Crystals of space group P3m1: Fermi velocity, density and volume per atom from calculation

Using VASP at the PW91 level, the Fermi velocity, density and volume per atom were worked out for 12 crystals of space group P3m1, as the table shows.

```
crystal	mean Fermi velocity (×10⁵ m/s)	density (g/cm³)	volume per atom (Å³)
AgRhRu2	3.5	11.567	14.8
TaNbCN	4.4	11.318	11.0
HfMoCN	3.5	11.063	11.3
HfMoCO	2.3	10.883	11.5
Ni2AgRh	2.0	9.995	13.6
TaSnPbC	4.5	9.638	22.3
VWN2	2.0	9.527	11.5
HfMoPC	3.1	9.508	13.9
TaNbSi	5.3	9.390	17.8
TiTaSi	3.4	8.436	16.9
TiSnPbC	2.6	7.365	21.7
SiSnPbC	7.8	6.659	22.8
```

Among these crystals, AgRhRu2 had the highest density, at 11.567 g/cm³, and SiSnPbC the lowest, at 6.659 g/cm³. The volume per atom and the density tended to move in opposite directions in this table. The tendency did not hold for AgRhRu2 and VWN2. Although AgRhRu2 had the larger volume per atom, 14.8 Å³ against 11.5 Å³, its density was higher (11.567 g/cm³ against 9.527 g/cm³). At first sight AgRhRu2 might have been expected to be the lighter material, since each of its atoms occupied more space than in VWN2. Its atoms, however, averaged 103 u against 66 u. With density equal to mean atomic mass over volume per atom, that settled the matter in favour of AgRhRu2. The 3 crystals that contain lead had a mean density of 7.887 g/cm³, the rest one of 10.187 g/cm³.